Table of substitution energy, distance to the site's neighbours and gap between filled and empty levels for point defects in crystals that contain aluminium

The table below gives the substitution energy, distance to the site's neighbours and gap between filled and empty levels of 18 point defects in crystals that contain aluminium, calculated with HSE06 in the unnamed code.

| crystal | crystal structure | defect | substitution energy (eV) | mean distance to neighbours (Å) | gap between filled and empty levels (eV) |
|---|---|---|---|---|---|
| AlCuO2 | P6_3/mmc | Se-doped, cell of 32 atoms | 11.0 | 2.10 | 1.099 |
| Al2O3 | R-3c | Ag-doped, cell of 70 atoms | 10.4 | 2.09 | 2.447 |
| MgAl2O4 | Cmcm | P-doped, cell of 70 atoms | 9.7 | 2.25 | 2.417 |
| AlAgO2 | P6_3/mmc | Tl-doped, cell of 32 atoms | 8.4 | 2.16 | 2.456 |
| Sr3Al2O6 | I4/mmm | P-doped, cell of 44 atoms | 7.7 | 2.24 | 1.973 |
| AlN | wurtzite | Sb-doped, cell of 72 atoms | 7.3 | 2.23 | 3.138 |
| Al4C3 | R-3m | Sb-doped, cell of 63 atoms | 6.4 | 2.44 | 0.000 |
| TiAl2O5 | Cmcm | Se-doped, cell of 48 atoms | 5.7 | 2.35 | 3.418 |
| ZnAlNO | Pca2_1 | As-doped, cell of 32 atoms | 3.7 | 2.29 | 2.603 |
| AlAgTe2 | I-42d | Hg-doped, cell of 32 atoms | 1.9 | 2.81 | 0.000 |
| Zn2AlCuTe4 | I-42m | Sn-doped, cell of 40 atoms | 1.8 | 2.90 | 0.416 |
| Al4SeC2S | I-4 | Cl-doped, cell of 64 atoms | 1.1 | 2.56 | 0.000 |
| CaAl2O4 | P2_1/m | Ti-doped, cell of 56 atoms | 0.9 | 1.99 | 2.931 |
| LaAlO3 | R-3c | Ti-doped, cell of 40 atoms | 0.5 | 2.00 | 2.364 |
| Al2Ru | Fddd | Ga-doped, cell of 48 atoms | 0.4 | 2.64 | 0.591 |
| ZnAl2O4 | spinel | Co-doped, cell of 28 atoms | 0.0 | 1.96 | 4.870 |
| Al6InSb7 | R3m | Ga-doped, cell of 56 atoms | -0.2 | 2.65 | 1.504 |
| Al2CuAgTe4 | I-4 | S-doped, cell of 32 atoms | -0.5 | 2.41 | 2.070 |

- There is a general tendency for a larger gap between filled and empty levels to be accompanied by a smaller distance to the site's neighbours.
- Se-doped TiAl2O5 is an exception: its gap between filled and empty levels is larger than that of Ti-doped LaAlO3 (3.418 eV against 2.364 eV), yet its distance to the site's neighbours is larger (2.35 Å against 2.00 Å).
- Taking the 10 crystals that contain oxygen separately gives a mean gap between filled and empty levels of 2.658 eV, while the remaining crystals average 0.965 eV.

Defect energies refer to neutral defects, with atoms exchanged with the pure elements.